Densities of states near the Fermi level for crystals of space group P3m1

Below are the densities of states near the Fermi level of 7 crystals of space group P3m1. These were computed, not measured. We used PBEsol as run in FLEUR. The geometries came from an earlier relaxation with PBE. The mean atomic mass was not a result of the calculations. It followed from the formula. The results did not tell us which crystals can be made. Some of them exist only on paper.

| crystal | DOS within 0.2 eV of the Fermi level (states/eV per atom) | mean atomic mass (u) |
|---|---|---|
| AlB2P2N | 0.258 | 20.8 |
| Ga2CO | 0.132 | 41.9 |
| TiMoN2 | 0.432 | 43.0 |
| Al3CoNiCu | 0.422 | 43.7 |
| In2CO | 0.198 | 64.4 |
| Tl2CO | 0.223 | 109.2 |
| Sr2In2SnPb | 0.307 | 121.8 |

TiMoN2 had the highest density of states near the Fermi level in the table, 0.432 states/eV per atom. Ga2CO had the lowest, 0.132 states/eV per atom. No clear pattern connected density of states near the Fermi level with mean atomic mass among these crystals. The 3 crystals that contain oxygen had a mean density of states near the Fermi level of 0.184 states/eV per atom. The others averaged 0.355 states/eV per atom.